### Data on point defects in crystals that contain oxygen: maximum atomic spin moment and gap between filled and empty levels

This table gives maximum atomic spin moment and gap between filled and empty levels for 7 point defects in crystals that contain oxygen. They were computed in the unnamed code at the HISS level. Structures used here come from an earlier relaxation with r2SCAN.

| crystal | crystal structure | defect | max. spin moment of an atom (μB) | gap between filled and empty levels (eV) |
|---|---|---|---|---|
| PbO2 | Pbcn | In-doped, cell of 24 atoms | 0.513 | 1.0 |
| Sr3V2O8 | R-3m | Na-doped, cell of 26 atoms | 0.327 | 0.1 |
| Nb2Cu3O8 | P-1 | W-doped, cell of 26 atoms | 0.789 | 0.0 |
| BeO | wurtzite | H-doped, cell of 72 atoms | 0.074 | 2.7 |
| SiO2 | P3_221 | Fe-doped, cell of 27 atoms | 3.309 | 2.8 |
| ZnMoO4 | – | B-doped, sheet, cell of 36 atoms | 0.531 | 2.1 |
| Ba2LaRuO6 | R-3 | F-doped, cell of 30 atoms | 2.019 | 1.1 |

The largest gap between filled and empty levels in the table belongs to Fe-doped SiO2, at 2.8 eV, and the smallest to W-doped Nb2Cu3O8, at 0.0 eV. Within this table, the maximum atomic spin moment does not follow the gap between filled and empty levels in any clear way.